**Computed maximum atomic spin moment and band gap for a set of crystals of space group Fm-3m**

We calculated the maximum atomic spin moment and band gap of 10 crystals of space group Fm-3m at the RPBE level with GPAW. The values are listed in the table below. The atomic positions and cell parameters used were those obtained from a previous PBE relaxation. We note that the mean atomic mass follows from the composition and was not computed.

| crystal | max. spin moment of an atom (μB) | mean atomic mass (u) | band gap (eV) |
|---|---|---|---|
| TaFeGe2O6 | 0.91 | 48 | 0.000 |
| K2NiAgF6 | 1.13 | 36 | 0.000 |
| CrMoS6 | 1.36 | 43 | 0.000 |
| K2ReI6 | 2.21 | 114 | 0.939 |
| Mg7V | 2.43 | 28 | 0.000 |
| CrMoTe6 | 2.54 | 114 | 0.000 |
| TaFePb2O6 | 4.01 | 75 | 0.417 |
| K2FeAgF6 | 4.09 | 36 | 0.672 |
| Li6MnCl8 | 4.35 | 25 | 2.443 |
| Na6MnCl8 | 4.37 | 32 | 2.715 |

Across the table, the maximum atomic spin moment is largest for Na6MnCl8 (4.37 μB) and smallest for TaFeGe2O6 (0.91 μB). On the whole, the maximum atomic spin moment tends to be larger where the band gap is larger. The trend does not hold for K2ReI6 and CrMoTe6. The band gap is larger for K2ReI6 (0.939 eV) than for CrMoTe6 (0.000 eV), but the maximum atomic spin moment of K2ReI6, 2.21 μB, is smaller than the 2.54 μB of CrMoTe6.